For each of 12 gallium-doped crystals, the table gives the maximum gap near the Fermi level, substitution energy and change in volume per atom as calculated with PBEsol in VASP.

| crystal | crystal structure | defect | max. gap near the Fermi level (eV) | substitution energy (eV) | change in volume (%) |
|---|---|---|---|---|---|
| LiCd5O3F5 | R3m | Ga-doped, cell of 28 atoms | 0.355 | −1.6 | −3.68 |
| Si2GeSnO8 | Immm | Ga-doped, cell of 48 atoms | 2.623 | 0.3 | −1.24 |
| Si7Ge | Pmm2 | Ga-doped, cell of 32 atoms | 0.309 | 0.5 | 0.04 |
| BaAl2Sb2O7 | R32 | Ga-doped, cell of 48 atoms | 3.237 | 2.9 | 0.58 |
| Si3Ge3N8 | P3 | Ga-doped, cell of 28 atoms | 3.481 | 1.2 | 0.79 |
| CdGeO3 | R-3c | Ga-doped, cell of 40 atoms | 1.242 | 1.0 | 0.81 |
| HfGeO4 | I4_1/a | Ga-doped, cell of 24 atoms | 4.190 | 1.6 | 0.86 |
| MgZn2O3 | P3m1 | Ga-doped, cell of 24 atoms | 1.046 | −0.1 | 1.00 |
| ZnCd3Te4 | P-43m | Ga-doped, cell of 32 atoms | 0.515 | 0.8 | 1.36 |
| BaAl2Si2O8 | P-3 | Ga-doped, cell of 39 atoms | 4.718 | 6.1 | 1.75 |
| Mg2SiSnO6 | R3 | Ga-doped, cell of 40 atoms | 3.393 | 4.8 | 2.23 |
| HfSiO4 | Cmmm | Ga-doped, cell of 24 atoms | 2.112 | 3.3 | 2.98 |

The change in volume per atom is largest for Ga-doped HfSiO4 (2.98 %) and smallest for Ga-doped LiCd5O3F5 (−3.68 %). The substitution energy and the change in volume per atom tend to move together in this set: crystals with a higher substitution energy usually have a larger change in volume per atom. The tendency does not hold for Ga-doped BaAl2Sb2O7 and Ga-doped MgZn2O3. With 2.9 eV against −0.1 eV, Ga-doped BaAl2Sb2O7 has the higher substitution energy, but its change in volume per atom, 0.58 %, is smaller than that of Ga-doped MgZn2O3, 1.00 %.